Listed here are 10 crystals of space group P-4 that contain oxygen together with their formation energy, lattice parameter c and mean nearest-neighbour distance, as calculated in MACE at the MACE-MPA-0 level.

```json
[
  {"crystal": "Sr3CaTi2Pb2O12", "formation energy (eV/atom)": -2.541, "c (Å)": 8.2918, "mean nearest-neighbour distance (Å)": 2.115},
  {"crystal": "SrCa3Ti2Pb2O12", "formation energy (eV/atom)": -2.524, "c (Å)": 8.2250, "mean nearest-neighbour distance (Å)": 2.097},
  {"crystal": "SrCa3Hf2Sn2O12", "formation energy (eV/atom)": -2.942, "c (Å)": 8.2088, "mean nearest-neighbour distance (Å)": 2.155},
  {"crystal": "Ba2Ca2HfTi3O12", "formation energy (eV/atom)": -3.282, "c (Å)": 8.0785, "mean nearest-neighbour distance (Å)": 2.118},
  {"crystal": "HfSi3O8", "formation energy (eV/atom)": -3.061, "c (Å)": 7.8939, "mean nearest-neighbour distance (Å)": 1.658},
  {"crystal": "ScGaP2O8", "formation energy (eV/atom)": -2.653, "c (Å)": 7.8159, "mean nearest-neighbour distance (Å)": 1.605},
  {"crystal": "La2Y2ScAl3O12", "formation energy (eV/atom)": -3.460, "c (Å)": 7.7336, "mean nearest-neighbour distance (Å)": 2.011},
  {"crystal": "TiSi3O8", "formation energy (eV/atom)": -3.001, "c (Å)": 7.7066, "mean nearest-neighbour distance (Å)": 1.645},
  {"crystal": "Si3GeO8", "formation energy (eV/atom)": -2.676, "c (Å)": 7.4687, "mean nearest-neighbour distance (Å)": 1.641},
  {"crystal": "ScGaN2O8", "formation energy (eV/atom)": -1.038, "c (Å)": 6.8258, "mean nearest-neighbour distance (Å)": 1.478}
]
```

On the whole, the mean nearest-neighbour distance tends to be larger where the lattice parameter c is larger. Sr3CaTi2Pb2O12 does not follow this pattern: its lattice parameter c is larger than that of SrCa3Hf2Sn2O12 (8.2918 Å against 8.2088 Å), yet its mean nearest-neighbour distance is smaller (2.115 Å against 2.155 Å).